### The mean nearest-neighbour distance, formation energy and density of crystals that contain tin

Calculations with MACE-MPA-0 in MACE 0.3.16 give the mean nearest-neighbour distance, formation energy and density of the 7 crystals that contain tin listed in the table below. The mean atomic mass in the table is not a result of the calculations. It follows directly from the formula.

```
crystal            mean nearest-neighbour distance (Å)  formation energy (eV/atom)  mean atomic mass (u)  density (g/cm³)
Sn3Pb (I-42d)                                   3.0859                        0.05                140.83             7.85
Ge3Sn (P-4m2)                                   2.5371                        0.04                 84.15             5.36
Ni3Sn2S2 (R-3m)                                 2.3470                       -0.38                 68.23             6.90
ZrPtSn2Se8 (C2/m)                               2.6189                       -0.56                 96.29             5.89
K2SnI6 (P2_1/c)                                 3.0768                       -1.02                106.48             3.96
MgZn3Sn2O8 (Pm)                                 1.9847                       -1.82                 41.85             5.78
MgSn2PbO6 (R3)                                  2.1281                       -1.86                 56.49             7.03
```

If one sorts the table by formation energy, the density shows no clear pattern along the list. The highest density in the table belongs to Sn3Pb (7.85 g/cm³), the lowest to K2SnI6 (3.96 g/cm³).

These calculations do not tell us whether every crystal listed can be made. Some of them have so far existed only on paper.